## Formation energy, volume per atom and band gap for a set of crystals that contain selenium

The table below lists the formation energy, volume per atom and band gap of 7 crystals that contain selenium, calculated with r2SCAN in the unnamed plane-wave code.

```
crystal            formation energy (eV/atom)  volume per atom (Å³)  band gap (eV)
Zn6SeS5 (P31m)                          -0.97                  20.1            2.6
Zn6Se5S (P31m)                          -0.87                  22.2            2.0
ZnSe (wurtzite)                         -0.84                  22.8            1.9
Pb6Te3SeS2 (Pmmm)                       -0.53                  31.5            0.3
Sn6Te3SeS2 (Pmmm)                       -0.26                  29.1            0.0
Hg6Te3SeS2 (Pmmm)                       -0.03                  25.2            0.0
Ge6Te3SeS2 (Pmmm)                        0.01                  23.8            0.0
```

The band gap and the volume per atom tend to move in opposite directions: crystals with a larger band gap mostly show a smaller volume per atom. The tendency does not hold for Pb6Te3SeS2 and Hg6Te3SeS2. The band gap is 0.3 eV for Pb6Te3SeS2 and 0.0 eV for Hg6Te3SeS2, but the volume per atom of Pb6Te3SeS2, 31.5 Å³, is larger than the 25.2 Å³ of Hg6Te3SeS2.

The mean volume per atom is 27.4 Å³ for the 4 crystals that contain tellurium and 21.7 Å³ for those that do not. The largest volume per atom in the table belongs to Pb6Te3SeS2, at 31.5 Å³, while the smallest is that of Zn6SeS5, at 20.1 Å³. In the sequence Ge6Te3SeS2 23.8 Å³, Sn6Te3SeS2 29.1 Å³, Pb6Te3SeS2 31.5 Å³, where only one element changes down a group, each step brings a rise in the volume per atom.